# Crystals that contain silver compared by longitudinal speed of sound, minimum optical phonon frequency, shear modulus and formation energy

Calculations with PET-OMAD-S in UPET 0.3.1 provided the longitudinal speed of sound, minimum optical phonon frequency, shear modulus and formation energy of 8 crystals that contain silver, which are summarized in the table below.

| crystal | structure | longitudinal speed of sound (km/s) | min. optical phonon at Γ (cm⁻¹) | shear modulus (GPa) | formation energy (eV/atom) |
|---|---|---|---|---|---|
| Ag3AsS4 | I-42m | 4.0 | 23.39 | 13.1 | -0.071 |
| LiLaAg2 | P4/mmm | 3.1 | -40.50 | 15.1 | -0.119 |
| AgHgPS3 | Cc | 3.2 | 32.22 | 15.6 | -0.170 |
| Mg2AlAgSe4 | I-42m | 4.2 | 45.56 | 16.0 | -0.893 |
| AgPtBi2 | P-3m1 | 3.0 | 72.26 | 23.9 | -0.141 |
| YAgSb2 | P4/nmm | 3.9 | 56.29 | 34.9 | -0.681 |
| Ag4Au | R-3m | 3.7 | 42.39 | 39.0 | -0.017 |
| AgMo3 | P2/m | 5.4 | 57.55 | 66.6 | 0.342 |

Among these crystals, AgMo3 has the highest shear modulus (66.6 GPa), while Ag3AsS4 has the lowest (13.1 GPa). When the crystals are compared pairwise, the one with the higher minimum optical phonon frequency mostly has the higher shear modulus too. An exception is found in AgPtBi2 and Ag4Au. The minimum optical phonon frequency is 72.26 cm⁻¹ for AgPtBi2 and 42.39 cm⁻¹ for Ag4Au, so AgPtBi2 has the higher minimum optical phonon frequency, while its shear modulus, 23.9 GPa, is lower than that of Ag4Au, 39.0 GPa. Imaginary phonon frequencies are reported here as negative values. If the table contains any, the structure in this form is not stable.